# Density and volume per atom of selected crystals of three elements

Using rev-vdW-DF2 within VASP 6.6.1, we calculated the density and volume per atom of 15 crystals of three elements. The results are collected in the table.

```json
[
  {"crystal": "Zn3CdCl8 (R-3m)", "density (g/cm³)": 3.702, "volume per atom (Å³)": 22.137},
  {"crystal": "MnPO3 (P4mm)", "density (g/cm³)": 3.829, "volume per atom (Å³)": 11.615},
  {"crystal": "Mn2PCl (P4mm)", "density (g/cm³)": 3.829, "volume per atom (Å³)": 19.113},
  {"crystal": "Ga2Sn2S5 (P-3m1)", "density (g/cm³)": 4.692, "volume per atom (Å³)": 21.121},
  {"crystal": "CrInBr3 (P2_1/c)", "density (g/cm³)": 4.781, "volume per atom (Å³)": 28.237},
  {"crystal": "GeSb2Se4 (I-4m2)", "density (g/cm³)": 5.714, "volume per atom (Å³)": 26.238},
  {"crystal": "Ti4Te7Se (P3m1)", "density (g/cm³)": 6.043, "volume per atom (Å³)": 26.645},
  {"crystal": "ZrSnTe4 (P3m1)", "density (g/cm³)": 6.298, "volume per atom (Å³)": 31.654},
  {"crystal": "Zr3WSe8 (Pmm2)", "density (g/cm³)": 6.333, "volume per atom (Å³)": 23.803},
  {"crystal": "ZrTiTe4 (P2/m)", "density (g/cm³)": 6.388, "volume per atom (Å³)": 28.139},
  {"crystal": "Cu3PbO4 (Cm)", "density (g/cm³)": 7.462, "volume per atom (Å³)": 12.847},
  {"crystal": "Al3NiW (I4mm)", "density (g/cm³)": 7.638, "volume per atom (Å³)": 14.065},
  {"crystal": "SnPb3Se4 (P4mm)", "density (g/cm³)": 7.776, "volume per atom (Å³)": 28.193},
  {"crystal": "WMoTe4 (C2/m)", "density (g/cm³)": 8.606, "volume per atom (Å³)": 25.411},
  {"crystal": "Co3Ni2Ru (P-3m1)", "density (g/cm³)": 9.703, "volume per atom (Å³)": 11.274}
]
```

The density and the volume per atom do not appear to be correlated in any systematic way for these crystals. In units of g/cm³, the density is 1.6605 times the mean atomic mass in u divided by the volume per atom in Å³. The density of Al3NiW (7.638 g/cm³) is close to that of SnPb3Se4 (7.776 g/cm³), whereas their volume per atom values, 14.065 Å³ and 28.193 Å³, are distinctly different.